## Crystals of space group P6_3/mcm: density and volume per atom

For 8 crystals of space group P6_3/mcm, the table reports the density and volume per atom. These are calculated values: UPET was used with PET-OMat-S throughout. Unlike the other columns, the mean atomic mass was not calculated but taken from the formula of each crystal.

\begin{tabular}{lrrr}
\hline
crystal & density (g/cm³) & mean atomic mass (u) & volume per atom (Å³) \\
\hline
Mn5Ge3 & 7.4 & 61.57 & 13.74 \\
Nb5As6 & 7.2 & 83.10 & 19.06 \\
Ba3N & 3.9 & 106.50 & 45.69 \\
Ta5C3 & 15.4 & 117.60 & 12.66 \\
Y5Ge3 & 5.5 & 82.80 & 25.21 \\
Hf3Ti2Ga3 & 9.5 & 105.05 & 18.31 \\
Ti5Sn3 & 6.4 & 74.43 & 19.23 \\
Sc5Ru3 & 5.8 & 66.00 & 19.05 \\
\hline
\end{tabular}

Ba3N has the largest volume per atom in this set, 45.69 Å³, while Ta5C3 has the smallest, 12.66 Å³. As a general tendency, the volume per atom is smaller where the density is higher. Compare Nb5As6 with Sc5Ru3. Although Nb5As6 has the higher density (7.2 g/cm³, against 5.8 g/cm³ for Sc5Ru3), its volume per atom of 19.06 Å³ is larger than the 19.05 Å³ of Sc5Ru3. Nb5As6 is denser than Sc5Ru3 even though its volume per atom is larger. The reason is that its atoms are heavier on average, 83.10 u against 66.00 u.